Calculated mean nearest-neighbour distance, density and formation energy for crystals that contain scandium

This page collects the calculated mean nearest-neighbour distance, density and formation energy of 17 crystals that contain scandium, obtained with PBE in GPAW.

```
crystal	mean nearest-neighbour distance (Å)	density (g/cm³)	formation energy (eV/atom)
ScNb2AsS4 (P-3m1)	2.50	4.56	-0.86
Sc2SnPbO6 (R-3)	2.11	5.87	-2.36
Sc4AlInIr2 (Pmmm)	2.86	7.69	-0.72
ScAlO3 (R32)	1.97	3.85	-3.17
ScIr2 (cubic Laves)	2.76	14.11	-0.73
Sc2In (P6_3/mmc)	2.99	4.90	-0.39
Sc2Te2Se (P-6m2)	2.80	4.59	-1.20
NaScAg2As2 (P-62m)	2.76	5.96	-0.54
Sr2ScTaO6 (Fm-3m)	2.18	6.07	-3.17
ScN (NiAs type)	2.26	4.26	-1.66
ScAuTeS (R3m)	2.53	5.98	-0.74
ScHfAlGa (Imma)	2.96	7.04	-0.40
ScPd5 (F-43m)	2.76	9.53	-0.41
ScAgSe2 (R-3m)	2.78	5.79	-1.04
SrSc2SnO6 (R32)	2.05	4.92	-2.68
LaSc2AlO6 (R3)	2.04	4.77	-3.25
ScCo2 (cubic Laves)	2.58	6.59	-0.36
```

Crystals with a higher formation energy mostly have a larger mean nearest-neighbour distance as well. Compare ScCo2 and Sc4AlInIr2: the formation energy of ScCo2 is higher (-0.36 eV/atom against -0.72 eV/atom), but its mean nearest-neighbour distance is smaller (2.58 Å against 2.86 Å). A further exception: with -0.73 eV/atom against -1.20 eV/atom, ScIr2 has a higher formation energy than Sc2Te2Se, yet a smaller mean nearest-neighbour distance (2.76 Å against 2.80 Å). The mean nearest-neighbour distance ranges from 1.97 Å for ScAlO3 to 2.99 Å for Sc2In.